Calculated shear modulus, bulk modulus, Poisson's ratio and density of states near the Fermi level of crystals that contain lithium

Set: 10 crystals that contain lithium. Quantities: shear modulus, bulk modulus, Poisson's ratio and density of states near the Fermi level. Source: PBEsol calculations in Quantum ESPRESSO 7.5.

```
crystal  structure  shear modulus (GPa)  bulk modulus (GPa)  Poisson's ratio  DOS within 0.2 eV of the Fermi level (states/eV per atom)
Li2TiAl    Heusler                 49.3                  62            0.185                                                       0.57
LiGa         Fd-3m                 32.2                  49            0.230                                                       0.18
LiTl     CsCl type                 18.9                  33            0.260                                                       0.33
Li2AuGe      F-43m                 35.8                  72            0.286                                                       0.26
Li2InNi      F-43m                 29.7                  64            0.300                                                       0.46
Li2AlPd      F-43m                 33.6                  75            0.304                                                       0.36
Li2InAg      F-43m                 22.0                  53            0.318                                                       0.32
LiNi2Si    Heusler                 68.7                 166            0.318                                                       0.57
LiPd          R-3m                 37.7                  94            0.323                                                       0.34
LiIn2Pd    Heusler                 32.4                  83            0.328                                                       0.26
```

The bulk modulus spans from 33 GPa for LiTl to 166 GPa for LiNi2Si. A higher bulk modulus usually goes with a higher shear modulus in this table. Not all pairs follow the trend. LiIn2Pd has a higher bulk modulus than Li2TiAl (83 GPa vs. 62 GPa). Its shear modulus is lower, though: 32.4 GPa vs. 49.3 GPa.